The table lists the calculated surface energy and mean nearest-neighbour distance of 19 films with (101) faces. All values were obtained with PET-OMat-S in UPET.

| crystal | crystal structure | film | surface energy (J/m²) | mean nearest-neighbour distance (Å) |
|---|---|---|---|---|
| Ta2Co(101) | I4/mcm | 7.7 Å | 2.607 | 2.51 |
| V8Pt(101) | I4/mmm | 5.7 Å | 2.600 | 2.47 |
| Ta2Si(101) | I4/mcm | 7.8 Å | 2.522 | 2.58 |
| V8Au(101) | I4/mmm | 8.7 Å | 2.428 | 2.47 |
| Nb8Ru(101) | I4/mmm | 12.3 Å | 2.376 | 2.71 |
| Ni2B(101) | I4/mcm | 8.0 Å | 2.272 | 2.04 |
| WSi2(101) | I4/mmm | 9.0 Å | 2.113 | 2.57 |
| Zr2Ir(101) | I4/mcm | 10.6 Å | 1.709 | 2.71 |
| Hf4NiP(101) | P4/mcc | 8.0 Å | 1.699 | 2.62 |
| Al5FeCu4(101) | P4/mmm | 8.6 Å | 1.580 | 2.51 |
| LaMn2Si2(101) | I4/mmm | 7.4 Å | 1.530 | 2.45 |
| BaIr2B2(101) | I4/mmm | 7.4 Å | 1.275 | 2.22 |
| BaRu2As2(101) | I4/mmm | 4.0 Å | 1.160 | 2.64 |
| SrRh2Ge2(101) | I4/mmm | 11.8 Å | 1.125 | 2.58 |
| PtO(101) | P4_2/mmc | 10.7 Å | 0.832 | 2.02 |
| BaMn2As2(101) | I4/mmm | 7.5 Å | 0.786 | 2.56 |
| RhPb2(101) | I4/mcm | 8.8 Å | 0.526 | 2.81 |
| KNi2Se2(101) | I4/mmm | 7.4 Å | 0.296 | 2.51 |
| Cs2SnI4Br2(101) | I4/mmm | 20.5 Å | 0.024 | 3.04 |

The highest surface energy in the table is found for Ta2Co(101), at 2.607 J/m², and the lowest for Cs2SnI4Br2(101), at 0.024 J/m². A systematic dependence of the mean nearest-neighbour distance on the surface energy cannot be identified from these data.